Computed maximum shift of a host atom, outward shift of the neighbours and defect formation energy across point defects in crystals that contain aluminium

The table below lists the maximum shift of a host atom, outward shift of the neighbours and defect formation energy of 11 point defects in crystals that contain aluminium, calculated with PET-OMat-S+D3(BJ) in UPET 0.3.1.

| crystal | crystal structure | defect | max. shift of a host atom (Å) | mean outward shift of neighbours (Å) | defect formation energy (eV) |
|---|---|---|---|---|---|
| GaAlSb2 | P3m1 | Ga-on-Al antisite (site 3 of 3), cell of 36 atoms | 0.01 | -0.006 | -0.060 |
| AlGa3P4 | P-43m | P-on-Ga antisite, cell of 32 atoms | 0.05 | -0.053 | 2.542 |
| GaAlN2 | P3m1 | Al-on-Ga antisite (site 2 of 2), cell of 32 atoms | 0.06 | -0.049 | -1.889 |
| Y2Sc2AlN5 | R-3m | Sc-on-Y antisite, cell of 30 atoms | 0.11 | -0.083 | -0.600 |
| ScAlInN3 | P3m1 | Al vacancy, cell of 23 atoms | 0.16 | 0.136 | 7.450 |
| Al2InN3 | Cmc2_1 | In-on-Al antisite (site 1 of 2), cell of 24 atoms | 0.23 | 0.186 | 3.361 |
| AlIn5N6 | P3m1 | Al-on-In antisite (site 2 of 5), cell of 36 atoms | 0.24 | -0.220 | -2.788 |
| Al2GaB3N6 | Cm | N vacancy (next to 2 Al and 2 B), cell of 35 atoms | 0.31 | 0.054 | 3.534 |
| ZnAl4CdO8 | F-43m | Cd-on-Al antisite, cell of 28 atoms | 0.33 | 0.244 | 7.230 |
| YScAlN3 | P3m1 | Al-on-Y antisite, cell of 24 atoms | 0.43 | -0.113 | 1.521 |
| Al8Se5S3 | P3m1 | Al vacancy (site 5 of 8), cell of 47 atoms | 1.21 | -0.671 | 2.535 |

Where outward shift of the neighbours is larger, defect formation energy is usually higher too. Against the tendency, the Al-on-Ga antisite in GaAlN2 shows a larger outward shift of the neighbours than the Al vacancy in Al8Se5S3 (-0.049 Å vs. -0.671 Å), while its defect formation energy is lower (-1.889 eV vs. 2.535 eV). The Ga-on-Al antisite in GaAlSb2 and the P-on-Ga antisite in AlGa3P4 form a further exception. The Ga-on-Al antisite in GaAlSb2 has the larger outward shift of the neighbours (-0.006 Å against -0.053 Å), yet its defect formation energy (-0.060 eV) is lower than that of the P-on-Ga antisite in AlGa3P4 (2.542 eV). The highest defect formation energy in the table belongs to the Al vacancy in ScAlInN3 (7.450 eV), the lowest to the Al-on-In antisite in AlIn5N6 (-2.788 eV).